I run SevenNet-0 calculations in SevenNet for 20 crystals that contain tellurium, and the table shows the resulting mean nearest-neighbour distance and bulk modulus.

```json
[
  {"crystal": "EuPbTe2", "structure": "R-3m", "mean nearest-neighbour distance (Å)": 3.2854, "bulk modulus (GPa)": 32.8},
  {"crystal": "TlBiTe2", "structure": "R-3m", "mean nearest-neighbour distance (Å)": 3.2530, "bulk modulus (GPa)": 25.9},
  {"crystal": "Pb6TeSe5", "structure": "P3m1", "mean nearest-neighbour distance (Å)": 3.0207, "bulk modulus (GPa)": 27.4},
  {"crystal": "CaMgTe4", "structure": "P2_1/c", "mean nearest-neighbour distance (Å)": 2.8680, "bulk modulus (GPa)": 34.1},
  {"crystal": "Sc2BiSbTe4Se2", "structure": "Pm", "mean nearest-neighbour distance (Å)": 2.8255, "bulk modulus (GPa)": 14.1},
  {"crystal": "Mg2Hg2Te3Se", "structure": "Pm", "mean nearest-neighbour distance (Å)": 2.7389, "bulk modulus (GPa)": 36.7},
  {"crystal": "Li2SnTe3", "structure": "Cc", "mean nearest-neighbour distance (Å)": 2.7385, "bulk modulus (GPa)": 17.6},
  {"crystal": "Mg3Te2Se", "structure": "Imm2", "mean nearest-neighbour distance (Å)": 2.6694, "bulk modulus (GPa)": 37.8},
  {"crystal": "ZnCd2TeSe2", "structure": "Imm2", "mean nearest-neighbour distance (Å)": 2.6393, "bulk modulus (GPa)": 43.0},
  {"crystal": "ZnCd3TeSe3", "structure": "R3m", "mean nearest-neighbour distance (Å)": 2.6030, "bulk modulus (GPa)": 43.6},
  {"crystal": "Mg3CdTe2S2", "structure": "Cmm2", "mean nearest-neighbour distance (Å)": 2.5864, "bulk modulus (GPa)": 40.8},
  {"crystal": "AlCuTe2", "structure": "Pmn2_1", "mean nearest-neighbour distance (Å)": 2.5828, "bulk modulus (GPa)": 48.2},
  {"crystal": "Zn2Cd2TeSe3", "structure": "P3m1", "mean nearest-neighbour distance (Å)": 2.5805, "bulk modulus (GPa)": 45.0},
  {"crystal": "LaYTe2O2", "structure": "Aea2", "mean nearest-neighbour distance (Å)": 2.5518, "bulk modulus (GPa)": 84.9},
  {"crystal": "ZnCd2TeS2", "structure": "Imm2", "mean nearest-neighbour distance (Å)": 2.5433, "bulk modulus (GPa)": 47.0},
  {"crystal": "BeCu3Te4", "structure": "P-43m", "mean nearest-neighbour distance (Å)": 2.4833, "bulk modulus (GPa)": 59.0},
  {"crystal": "Zn3TeS2", "structure": "R3", "mean nearest-neighbour distance (Å)": 2.4238, "bulk modulus (GPa)": 56.4},
  {"crystal": "K2TiTeO6", "structure": "Amm2", "mean nearest-neighbour distance (Å)": 2.0549, "bulk modulus (GPa)": 112.7},
  {"crystal": "WTeO6", "structure": "P4/mmm", "mean nearest-neighbour distance (Å)": 1.9167, "bulk modulus (GPa)": 177.7},
  {"crystal": "FeTeO4F", "structure": "C2/c", "mean nearest-neighbour distance (Å)": 1.8873, "bulk modulus (GPa)": 44.5}
]
```

The bulk modulus ranges from 14.1 GPa for Sc2BiSbTe4Se2 up to 177.7 GPa for WTeO6. I see a tendency for the bulk modulus to be lower in crystals whose mean nearest-neighbour distance is larger. Against this tendency, LaYTe2O2 has a larger mean nearest-neighbour distance than FeTeO4F (2.5518 Å against 1.8873 Å) and yet a higher bulk modulus (84.9 GPa against 44.5 GPa). WTeO6 and FeTeO4F have nearly the same mean nearest-neighbour distance, 1.9167 Å and 1.8873 Å, but their bulk modulus differs clearly: 177.7 GPa against 44.5 GPa. Of the crystals in the table, 4 contain oxygen. Their mean bulk modulus is 105.0 GPa, against 38.1 GPa for the others.